The following table gives the longitudinal speed of sound, minimum optical phonon frequency and maximum zone-centre phonon frequency without LO shift for 7 crystals that contain cadmium. These values come from PBE+D3 calculations carried out in SIESTA 5.4.2.

| crystal | structure | longitudinal speed of sound (km/s) | min. optical phonon at Γ (cm⁻¹) | max. phonon at Γ, no LO shift (cm⁻¹) |
|---|---|---|---|---|
| CdSnO3 | R32 | 5.469 | 92.12 | 594.4 |
| Mg2CdHg2S5 | I-4m2 | 4.005 | 22.47 | 365.1 |
| CdHgS2 | P-4m2 | 3.756 | 30.40 | 295.2 |
| Na6CdBr8 | Fm-3m | 3.014 | 53.58 | 233.8 |
| Na6CdI8 | Fm-3m | 2.601 | 44.50 | 216.1 |
| HgCdTe2 | P-4m2 | 3.202 | 23.03 | 163.9 |
| Cd2HgTe3 | P3m1 | 2.857 | 14.71 | 153.7 |

CdSnO3 has the highest longitudinal speed of sound in the table, and Na6CdI8 has the lowest longitudinal speed of sound. The maximum zone-centre phonon frequency without LO shift mostly increases together with the longitudinal speed of sound. Compared with Na6CdBr8, HgCdTe2 has a higher longitudinal speed of sound (3.202 km/s against 3.014 km/s) but a lower maximum zone-centre phonon frequency without LO shift (163.9 cm⁻¹ against 233.8 cm⁻¹), contrary to the trend.